Calculated values of band gap, volume per atom and density for 6 crystals that contain aluminium follow. Method: PBEsol. Program: VASP 6.6.1.

```
crystal             band gap (eV)  volume per atom (Å³)  density (g/cm³)
ScAlGaN3 (Imm2)              1.58                 9.721             5.23
Y4Al2Si4SnPb (P-1)           0.00                20.941             5.60
NbAlO4 (P2_1)                2.56                 9.765             5.21
AlNiCu2Ag (Pm)               0.00                13.015             8.18
CaLaTiAlO6 (F-43m)           2.87                10.980             5.29
Sc2Ta2Al3 (P6/mmm)           0.00                17.804             7.10
```

In most cases, the band gap is smaller where the density is higher. One case against the trend: for CaLaTiAlO6 the density is 5.29 g/cm³ and the band gap is 2.87 eV, for ScAlGaN3 the density is 5.23 g/cm³ and the band gap is 1.58 eV. The higher density here comes with the larger band gap. For ScAlGaN3 and CaLaTiAlO6 the density agrees closely (5.23 g/cm³, 5.29 g/cm³), while the band gap differs clearly (1.58 eV, 2.87 eV). As usual for PBEsol, the calculated band gaps are likely smaller than measured ones.